I've put the band gaps of 10 crystals of three elements into the table below. The figures come from GLLB-SC calculations run in GPAW 26.7.0. These calculations start from structures relaxed earlier with PBE. Unlike the other values, the mean atomic mass does not depend on the calculations, only on the formula.

```
crystal,mean atomic mass (u),band gap (eV)
Li2CO3 (C2/c),12.3,8.599
SiGeO4 (P2_1),27.5,7.094
LiTaO3 (R3c),47.2,6.266
TaNbO5 (P2_1/m),50.6,4.009
Ti3GeO8 (Cmmm),28.7,3.417
GaInO3 (P6_3/mmc),46.5,3.215
YGa3N4 (Pc),44.3,3.048
Zn2CdO3 (Cm),48.5,1.563
GaIn2P3 (I-4m2),65.4,1.389
Si3Ge4Sn (I2_12_12_1),61.7,0.716
```

If you compare two crystals, the one with the higher mean atomic mass usually has the smaller band gap. TaNbO5 goes against this: its mean atomic mass is higher than that of YGa3N4 (50.6 u against 44.3 u), yet its band gap is larger (4.009 eV against 3.048 eV). The same happens with LiTaO3 and Ti3GeO8. LiTaO3 has the higher mean atomic mass, at 47.2 u compared with 28.7 u, and yet its band gap is larger, at 6.266 eV compared with 3.417 eV for Ti3GeO8.